# Density and linear thermal expansion coefficient at 300 K of crystals of space group P-4m2

For 7 crystals of space group P-4m2, the table reports the density and linear thermal expansion coefficient at 300 K. These are calculated values: VASP was used with PBEsol throughout. Not every crystal here is known to be makeable. Calculations like these cannot settle that, and some of the crystals exist only on paper.

| crystal | density (g/cm³) | linear thermal expansion at 300 K (×10⁻⁶/K) |
|---|---|---|
| Ga3AlAs4 | 4.9 | 5.6 |
| NbVFe2Sb2 | 8.4 | 7.0 |
| ZnBeTe2 | 5.5 | 7.9 |
| ZnHgSe2 | 6.9 | 5.8 |
| HfTiNi2Sn2 | 9.1 | 8.3 |
| GaIn3P4 | 4.7 | 4.7 |
| Nb2Fe2SbAs | 8.6 | 6.6 |

HfTiNi2Sn2 has the highest density in this set, 9.1 g/cm³, while GaIn3P4 has the lowest, 4.7 g/cm³. The linear thermal expansion coefficient at 300 K and the density tend to go together in this table: a larger linear thermal expansion coefficient at 300 K usually comes with a higher density. Not every pair follows the trend. ZnBeTe2, whose linear thermal expansion coefficient at 300 K is larger than that of Nb2Fe2SbAs (7.9 ×10⁻⁶/K versus 6.6 ×10⁻⁶/K), has a density of 5.5 g/cm³, which is lower than the 8.6 g/cm³ found for Nb2Fe2SbAs.